**Results for films with (100) faces: electron affinity, minimum direct gap, ionisation energy and mean nearest-neighbour distance**

For 9 films with (100) faces, the electron affinity, minimum direct gap, ionisation energy and mean nearest-neighbour distance were calculated with PBE using GPAW, and the results are given below.

| crystal | crystal structure | film | electron affinity (eV) | minimum direct gap (eV) | ionisation energy (eV) | mean nearest-neighbour distance (Å) |
|---|---|---|---|---|---|---|
| HfGeO4(100) | Cmmm | 9.8 Å | 7.15 | 0.548 | 7.70 | 1.927 |
| SrTiO3(100) | I4/mcm | 8.3 Å | 3.68 | 2.398 | 6.08 | 2.015 |
| Zn2CdSeS2(100) | Imm2 | 4.0 Å | 3.54 | 2.293 | 5.83 | 2.323 |
| Si3GeC2(100) | Imm2 | 9.7 Å | 4.68 | 0.703 | 5.23 | 1.963 |
| AlGa2As3(100) | I-4m2 | 6.1 Å | 4.78 | 0.805 | 5.14 | 2.481 |
| NaBiS2(100) | Fdd2 | 8.1 Å | 3.09 | 1.923 | 4.86 | 2.621 |
| AlGa2Sb3(100) | I-4m2 | 6.6 Å | 4.58 | 0.456 | 4.73 | 2.685 |
| Ga5Sb4As(100) | Imm2 | 8.7 Å | 3.99 | 0.801 | 4.63 | 2.601 |
| AlGa4As5(100) | I-4 | 13.6 Å | 3.59 | 1.019 | 4.45 | 2.511 |

Of all entries, AlGa2Sb3(100) has the largest mean nearest-neighbour distance, at 2.685 Å, and HfGeO4(100) the smallest, at 1.927 Å. The ionisation energy and the mean nearest-neighbour distance largely run in opposite directions: the larger the mean nearest-neighbour distance, the lower the ionisation energy in most cases. Against this tendency, the ionisation energy of NaBiS2(100) (4.86 eV) is higher than that of AlGa4As5(100) (4.45 eV), even though the mean nearest-neighbour distance of NaBiS2(100) (2.621 Å) is larger than that of AlGa4As5(100) (2.511 Å).